**Shear modulus and linear thermal expansion coefficient at 300 K across a set of crystals that contain indium**

The entries of the following table give the shear modulus and linear thermal expansion coefficient at 300 K of 14 crystals that contain indium, as computed with PET-OMAD-S in UPET.

\begin{tabular}{lrrr}
\hline
crystal & structure & shear modulus (GPa) & linear thermal expansion at 300 K (×10⁻⁶/K) \\
\hline
AlIn4Sb5 & I-4m2 & 20.96 & 1.27 \\
Al3In & Cu3Au type & 16.73 & 2.42 \\
AlIn2P3 & I-4m2 & 33.73 & 3.77 \\
Al3InP4 & Pm & 37.60 & 3.93 \\
Ga2InN3 & P3m1 & 74.78 & 4.32 \\
In4AsP3 & P-43m & 29.97 & 4.64 \\
In2CuAgTe4 & I-4 & 15.83 & 4.95 \\
In4As3P & P-43m & 26.85 & 5.45 \\
In4BiP3 & P-43m & 23.24 & 5.81 \\
Zr3InN4 & Pm-3m & 115.55 & 7.18 \\
ZnIn2Te4 & I-4 & 16.17 & 7.88 \\
Sc2InN3 & I4/mmm & 122.32 & 9.68 \\
LiIn2AgTe4 & I-4 & 14.17 & 12.38 \\
LaIn3 & Cu3Au type & 27.34 & 19.82 \\
\hline
\end{tabular}

Comparing the shear modulus with the linear thermal expansion coefficient at 300 K across the table reveals no clear trend. Averaged over the 3 crystals that contain nitrogen, the shear modulus is 104.22 GPa, compared with 23.87 GPa for the others.